I computed the formation energy and c-axis Drude plasma energy for 14 crystals of two elements with r2SCAN, using the unnamed code, and collect the results in the following table.

| crystal | structure | formation energy (eV/atom) | c-axis Drude plasma energy (eV) |
|---|---|---|---|
| CaCu5 | P6/mmm | −0.1127 | 8.250 |
| Zn3Pt | P-6m2 | −0.2185 | 8.092 |
| WMo2 | P-3m1 | −0.0038 | 8.072 |
| InAu3 | I4/mmm | −0.1330 | 7.707 |
| TaW2 | CdI2 type | −0.0830 | 7.171 |
| Ta2Mo3 | I4/mmm | −0.1966 | 6.609 |
| Ta2Mo3 | R-3m | −0.1847 | 5.768 |
| Ti2N | rutile | −1.4690 | 5.184 |
| NbC | WC type | −0.2550 | 4.899 |
| NbAu2 | I4/mmm | −0.0549 | 4.016 |
| MgPd3 | I4/mmm | −0.4683 | 3.816 |
| Ta2Si | CdI2 type | 0.0010 | 3.596 |
| Hf2Cu | I4/mmm | −0.1535 | 2.955 |
| Ti3C2 | R-3m | −0.9035 | 2.788 |

In this table I find no clear relation between the c-axis Drude plasma energy and the formation energy.